Using VASP, we computed the band gaps of 7 crystals that contain rubidium at the HSEsol level. The results are listed in the table. Prior to these calculations, the crystal structures were relaxed with PBEsol. Unlike the other columns, the mean atomic mass does not result from the calculations and is obtained from the formula alone.

```
crystal,band gap (eV),mean atomic mass (u)
Rb2ClF (P4/mmm),6.56,56
RbCl (rock salt),6.25,60
RbNbO3 (Amm2),3.49,45
Rb2Pd3S4 (Fmmm),2.20,69
RbYTe2 (P6_3/mmc),1.95,107
RbKSe3 (Cm),1.39,72
RbNbSe3 (Amm2),0.22,83
```

The largest band gap in the table belongs to Rb2ClF (6.56 eV) and the smallest band gap to RbNbSe3 (0.22 eV). For the majority of entries, a crystal whose mean atomic mass is higher than that of another has a smaller band gap. Comparing Rb2ClF and RbNbO3 shows a deviation from this behaviour, since Rb2ClF combines a higher mean atomic mass (56 u against 45 u) with a band gap that is larger (6.56 eV against 3.49 eV).